**Crystals of four elements compared by shear modulus, volume per atom and bulk modulus**

Below are the shear modulus, volume per atom and bulk modulus of 7 crystals of four elements. The values are results of PBE calculations carried out with SIESTA 5.4.2.

| crystal | structure | shear modulus (GPa) | volume per atom (Å³) | bulk modulus (GPa) |
|---|---|---|---|---|
| Cs3Rb2I3Br2 | I4/mmm | 6.7 | 50.32 | 15 |
| RbLaSeO | Pmm2 | 11.6 | 32.35 | 30 |
| SrLi4Se2Br2 | P4/mmm | 10.8 | 26.37 | 24 |
| NaZn2CuH6 | Fm-3m | 6.8 | 9.34 | 62 |
| Zn2Hg2Te3S | Pmm2 | 19.4 | 29.63 | 53 |
| Ti2SnPbO6 | R-3 | 34.5 | 16.12 | 92 |
| Cs2ScInBr6 | Fm-3m | 5.7 | 38.36 | 20 |

Of all crystals in the table, Cs3Rb2I3Br2 has the largest volume per atom, at 50.32 Å³. NaZn2CuH6 has the smallest, at 9.34 Å³. Crystals with a higher bulk modulus mostly have a smaller volume per atom.

This does not hold for RbLaSeO and SrLi4Se2Br2: RbLaSeO has the higher bulk modulus of the two, 30 GPa compared with 24 GPa, while its volume per atom of 32.35 Å³ is larger than the 26.37 Å³ of SrLi4Se2Br2. The mean volume per atom is 38.35 Å³ for the 3 crystals that contain bromine and 21.86 Å³ for all other crystals in the table. Volumes calculated with PBE are usually slightly larger than measured ones, which makes the densities slightly too low.